For 9 crystals of space group I-4m2, the Fermi velocity and density of states near the Fermi level were calculated with revPBE using FLEUR MaX-R8.1, and the results are collected in the table below. The geometries come from an earlier relaxation with PBEsol.

```
crystal,mean Fermi velocity (×10⁵ m/s),DOS within 0.2 eV of the Fermi level (states/eV per atom)
CoNiCu2,2.21,1.2
CoNiPt2,3.00,1.1
Cu2PtRh,2.01,1.2
Cu2AgPt,7.93,0.3
Fe2CoNi,2.98,0.8
PdPtSi,6.89,0.4
AlCu2Pt,7.92,0.3
NiPtSi,5.72,0.5
TlAuTe2,6.46,0.5
```

At the top of the range for Fermi velocity is Cu2AgPt, with 7.93 ×10⁵ m/s. At the bottom is Cu2PtRh, with 2.01 ×10⁵ m/s. There is a general tendency for the density of states near the Fermi level to fall as the Fermi velocity rises: a higher Fermi velocity mostly goes with a lower density of states near the Fermi level.

CoNiPt2 and Fe2CoNi go against this tendency. The Fermi velocity is higher for CoNiPt2 (3.00 ×10⁵ m/s) than for Fe2CoNi (2.98 ×10⁵ m/s), whereas the density of states near the Fermi level of CoNiPt2, 1.1 states/eV per atom, is higher than that of Fe2CoNi, 0.8 states/eV per atom. The 3 crystals that contain cobalt have a mean Fermi velocity of 2.73 ×10⁵ m/s, compared with 6.15 ×10⁵ m/s for the others.